Maximum gap near the Fermi level and substitution energy of point defects in crystals that contain selenium

The following table contains calculated values: the maximum gap near the Fermi level and substitution energy of 19 point defects in crystals that contain selenium, obtained with PBEsol in GPAW.

```
crystal      crystal structure                             defect  max. gap near the Fermi level (eV)  substitution energy (eV)
Sc2Sb2Te5Se                 Cm         Sn-doped, cell of 30 atoms                               0.259                      2.70
CdHgSeS                    R3m         Bi-doped, cell of 28 atoms                               0.268                      1.61
CaY2Te2Se2                P2/m         As-doped, cell of 28 atoms                               0.329                      2.53
Hf3Se5S                      –  As-doped, sheet, cell of 36 atoms                               0.333                      2.40
CdSe               zinc blende         As-doped, cell of 32 atoms                               0.365                      2.00
Li2GePbSe4                 I-4         Sn-doped, cell of 32 atoms                               0.380                      0.35
Cd4Hg2SeS5                P3m1         Al-doped, cell of 36 atoms                               0.431                     −1.12
ZnCd5SeS5                   P2         As-doped, cell of 24 atoms                               0.452                      2.09
SnSe2                        –  Zr-doped, sheet, cell of 36 atoms                               0.522                     −2.32
RbKSe3                      P1         Te-doped, cell of 30 atoms                               0.613                      0.39
GeSb2Te3Se                   –   I-doped, sheet, cell of 28 atoms                               0.666                     −0.19
Mg2HgTe2Se               I-4m2         Cu-doped, cell of 30 atoms                               0.781                      0.79
Bi2Sb2Te5Se                  –  Cd-doped, sheet, cell of 20 atoms                               0.807                      0.29
PtGeSe2S2                    –   I-doped, sheet, cell of 36 atoms                               0.950                      0.60
MgZn4BeSe6                P3m1         Sb-doped, cell of 36 atoms                               1.044                      3.07
GeSe2                     Fdd2         Ga-doped, cell of 36 atoms                               1.260                      0.20
MgZnSeS                   P3m1         Cl-doped, cell of 36 atoms                               1.852                      1.14
BeSe               zinc blende         As-doped, cell of 54 atoms                               2.182                      2.54
SrLi4Se2Br2             P4/mmm         Cl-doped, cell of 36 atoms                               2.707                      0.40
```

The highest substitution energy is found for Sb-doped MgZn4BeSe6 and the lowest for Zr-doped SnSe2. In this table, the substitution energy and the maximum gap near the Fermi level show no clear relation.